Below are the longitudinal speed of sound, density and bulk modulus of 10 crystals that contain selenium. These were computed, not measured. We used PET-MAD-S 1.6 as run in UPET. The mean atomic mass was not a result of the calculations. It followed from the formula.

```json
[
  {"crystal": "Nb2GeSe (Imm2)", "longitudinal speed of sound (km/s)": 5.809, "density (g/cm³)": 7.93, "bulk modulus (GPa)": 150.60, "mean atomic mass (u)": 84.4},
  {"crystal": "AlInCu2SeS3 (P1)", "longitudinal speed of sound (km/s)": 4.873, "density (g/cm³)": 4.49, "bulk modulus (GPa)": 71.04, "mean atomic mass (u)": 55.5},
  {"crystal": "Ge2SeS (P4/mmm)", "longitudinal speed of sound (km/s)": 4.574, "density (g/cm³)": 5.02, "bulk modulus (GPa)": 57.93, "mean atomic mass (u)": 64.1},
  {"crystal": "Mg6SeS5 (P31m)", "longitudinal speed of sound (km/s)": 5.970, "density (g/cm³)": 2.29, "bulk modulus (GPa)": 55.78, "mean atomic mass (u)": 32.1},
  {"crystal": "Cd6TeSe3S2 (Pm)", "longitudinal speed of sound (km/s)": 3.600, "density (g/cm³)": 5.34, "bulk modulus (GPa)": 49.21, "mean atomic mass (u)": 91.9},
  {"crystal": "Mg4TeSe2S (P3m1)", "longitudinal speed of sound (km/s)": 4.633, "density (g/cm³)": 3.18, "bulk modulus (GPa)": 45.85, "mean atomic mass (u)": 51.9},
  {"crystal": "ZnCd3Te2Se2 (Fmm2)", "longitudinal speed of sound (km/s)": 3.464, "density (g/cm³)": 5.60, "bulk modulus (GPa)": 44.38, "mean atomic mass (u)": 102.0},
  {"crystal": "Cu3AsSe4 (Pc)", "longitudinal speed of sound (km/s)": 3.288, "density (g/cm³)": 5.65, "bulk modulus (GPa)": 42.74, "mean atomic mass (u)": 72.7},
  {"crystal": "Cs2TiAg2Se4 (P4_2/mcm)", "longitudinal speed of sound (km/s)": 2.878, "density (g/cm³)": 5.10, "bulk modulus (GPa)": 24.39, "mean atomic mass (u)": 93.9},
  {"crystal": "Rb2Na2Se3S3 (Cm)", "longitudinal speed of sound (km/s)": 3.186, "density (g/cm³)": 3.21, "bulk modulus (GPa)": 18.87, "mean atomic mass (u)": 55.0}
]
```

Mg6SeS5 had the highest longitudinal speed of sound in the table, 5.970 km/s. Cs2TiAg2Se4 had the lowest, 2.878 km/s. Longitudinal speed of sound and bulk modulus tended to rise together. A higher longitudinal speed of sound usually came with a higher bulk modulus. Mg6SeS5 went against this. Its longitudinal speed of sound was higher than that of AlInCu2SeS3 (5.970 km/s against 4.873 km/s). Yet its bulk modulus was lower: 55.78 GPa against 71.04 GPa.